## Computed values for crystals that contain oxygen: band gaps

Here are the calculated band gaps for 12 crystals that contain oxygen, obtained with PBE in CP2K 2026.2. The crystal structures were relaxed beforehand, with r2SCAN. A note on the mass column. No calculation is needed for it. It comes from the chemical formula alone.

```
crystal     structure  band gap (eV)  mean atomic mass (u)
NbVO5              Cm           1.74                  32.0
Sn2Bi2O7        Fd-3m           2.66                  69.8
Y2ScAlO6        P-6m2           3.17                  34.6
Sr2CuO3          Immm           0.00                  47.8
SiO2           C222_1           5.68                  20.0
ScTaO4         I4_1/a           3.84                  48.3
LaYO3           P-3m1           3.73                  55.2
HfSiO4        P-42_1m           3.25                  45.1
Mg2ZnCd3O6         Cm           0.61                  45.6
Ta3NbO10           Pm           2.95                  56.8
HfTi3O8            P2           2.71                  37.5
YNbO4            Cmmm           2.26                  41.0
```

Now compare mean atomic mass and band gap. In this table there is no clear relation between them. Compare Sr2CuO3 and ScTaO4. Their mean atomic mass is nearly the same: 47.8 u and 48.3 u. Their band gap is clearly not: 0.00 eV and 3.84 eV. Start with the extremes. SiO2 has the largest band gap in the table, at 5.68 eV. Sr2CuO3 has the smallest, at 0.00 eV.